**Volume per atom, minimum direct gap and formation energy of crystals of three elements**

Here we consider 16 crystals of three elements and report their volume per atom, minimum direct gap and formation energy, which were calculated at the PBEsol level with VASP 6.6.1.

```
crystal,structure,volume per atom (Å³),minimum direct gap (eV),formation energy (eV/atom)
SnPbTe2,R-3m,32.291,0.2,-0.330
In4AsP3,Amm2,26.084,0.3,-0.195
FeSbS,P2_1/c,15.983,0.7,-0.506
Pb6TeSe5,P-6m2,35.979,0.8,-0.392
ScAuO3,C2/c,12.686,1.0,-1.816
MgTiS3,R-3,18.695,1.1,-1.331
Sr4P2O,I4/mmm,25.755,1.2,-1.589
WSi3O8,C2,16.401,1.4,-2.471
Zn5Se2S3,I-4m2,20.462,1.6,-0.747
Mg6SO5,P2/m,10.675,1.9,-2.434
HfSnO4,Pmmm,12.294,2.0,-2.702
LiBiF6,R-3,13.639,2.9,-2.185
Rb3TaO8,I-42m,16.550,3.3,-1.515
Al2GeO5,Pnma,11.051,3.7,-2.596
Hf2ZnO5,Cmcm,13.191,4.0,-3.049
K5Br2Cl3,Immm,32.368,4.5,-1.926
```

A higher formation energy generally goes along with a larger volume per atom in this set. Among the departures from this tendency is FeSbS. Its formation energy of -0.506 eV/atom exceeds the -1.926 eV/atom of K5Br2Cl3, whereas its volume per atom (15.983 Å³) is smaller than the 32.368 Å³ found for K5Br2Cl3.

ScAuO3 and WSi3O8 form one more exception. The formation energy is higher for ScAuO3 (-1.816 eV/atom) than for WSi3O8 (-2.471 eV/atom), whereas the volume per atom of ScAuO3 is smaller, with 12.686 Å³ against 16.401 Å³ for WSi3O8. Among these crystals, Pb6TeSe5 has the largest volume per atom, at 35.979 Å³, while Mg6SO5 has the smallest, at 10.675 Å³.